**Calculated density, elastic constant C44, lattice parameter a and elastic constant C12 of crystals with the Heusler structure**

For 12 crystals with the Heusler structure, the density, elastic constant C44, lattice parameter a and elastic constant C12 listed here come from calculations with MACE-MPA-0, carried out in MACE.

| crystal | density (g/cm³) | C44 (GPa) | a (Å) | C12 (GPa) |
|---|---|---|---|---|
| FeNi2Pt | 12.055 | 106.97 | 5.877 | 213 |
| FeRu2Sn | 10.291 | 98.01 | 6.241 | 156 |
| Ni2CuSn | 9.331 | 90.65 | 5.975 | 152 |
| TaAl2Ni | 8.575 | 31.40 | 6.104 | 142 |
| V2FeMo | 7.949 | 75.58 | 5.962 | 197 |
| LiCo2Sn | 7.640 | 85.29 | 5.960 | 86 |
| LuMgZn2 | 7.070 | 48.84 | 6.768 | 45 |
| ScZn2Ni | 6.542 | 54.91 | 6.197 | 92 |
| Li2AgSb | 5.747 | 38.32 | 6.553 | 47 |
| Li2MgPb | 5.046 | 31.88 | 6.861 | 21 |
| Mg2MnIn | 4.536 | 30.44 | 6.838 | 41 |
| Li2LaAl | 3.549 | 31.68 | 6.955 | 28 |

Broadly speaking, a higher elastic constant C12 goes hand in hand with a higher density in this table. Not every crystal follows suit. Although V2FeMo exceeds Ni2CuSn in elastic constant C12, with 197 GPa against 152 GPa, its density of 7.949 g/cm³ is lower than that of Ni2CuSn, which is 9.331 g/cm³. Among the 3 entries that contain iron, the mean density is 10.098 g/cm³, while for the others it is 6.448 g/cm³. At one end of the range stands FeNi2Pt, whose density of 12.055 g/cm³ is the highest here. At the other end is Li2LaAl, with 3.549 g/cm³.